Density and volume per atom of crystals of space group R-3c

The table lists the density and volume per atom of 18 crystals of space group R-3c, all calculated with PBE in VASP 6.6.1.

| crystal | density (g/cm³) | volume per atom (Å³) |
|---|---|---|
| Sb2Se3 | 5.1 | 31.17 |
| Tl3As2 | 8.1 | 31.34 |
| Mg3O2 | 2.8 | 12.45 |
| P | 2.8 | 18.35 |
| Be | 1.8 | 8.20 |
| Zr3S2 | 5.6 | 19.87 |
| Na3I2 | 2.5 | 43.09 |
| Ta3H2 | 15.2 | 11.94 |
| In3As2 | 5.7 | 28.97 |
| In2O3 | 6.9 | 13.27 |
| Pb2Cl3 | 6.0 | 28.69 |
| As3P2 | 4.7 | 20.40 |
| Zr3Cl2 | 5.7 | 20.04 |
| Sc3I2 | 4.5 | 28.46 |
| As3Se2 | 5.3 | 23.87 |
| Cs2Br3 | 2.9 | 58.90 |
| K3S2 | 1.5 | 39.21 |
| Sr3Cl2 | 3.1 | 35.83 |

Cs2Br3 has the largest volume per atom in the table, 58.90 Å³, while Be has the smallest, 8.20 Å³. There is no clear pattern between volume per atom and density across these crystals. Density is the mean atomic mass divided by the volume per atom. With the mass in u and the volume in Å³, multiplying by 1.6605 gives g/cm³.